# Crystals that contain hafnium: transverse speed of sound, density and elastic constant C12

The table below lists the transverse speed of sound, density and elastic constant C12 of 11 crystals that contain hafnium, calculated with MACE-MPA-0 in MACE.

```
crystal             transverse speed of sound (km/s)  density (g/cm³)  C12 (GPa)
Mg2HfTiO6 (P4/mmm)                              3.80            4.899        179
CaHfMoO6 (P312)                                 2.82            5.477        114
HfZn2GeO6 (R3)                                  3.43            7.275        137
EuHfSO2 (P4/mmm)                                2.61            7.569         93
Hf3Nb2O10 (I4/mmm)                              3.27            9.040        293
Hf5Si4N (R-3m)                                  2.21            9.803        107
Hf2Al3Ir (R-3m)                                 2.81           10.294         96
HfMo2N3 (P-6m2)                                 3.78           10.642        209
Hf3InN4 (Pm-3m)                                 2.92           12.271        174
Hf3NbN4 (P4/mmm)                                3.12           12.326        248
HfWN2 (P-3m1)                                   2.72           14.667        156
```

As a tendency, a higher transverse speed of sound went with a higher elastic constant C12 in this table. Comparing Mg2HfTiO6 with Hf3Nb2O10 gave an exception. Mg2HfTiO6 had a higher transverse speed of sound, 3.80 km/s against 3.27 km/s, and still an elastic constant C12 that was lower, 179 GPa against 293 GPa. The elastic constant C12 ranged from 93 GPa for EuHfSO2 to 293 GPa for Hf3Nb2O10.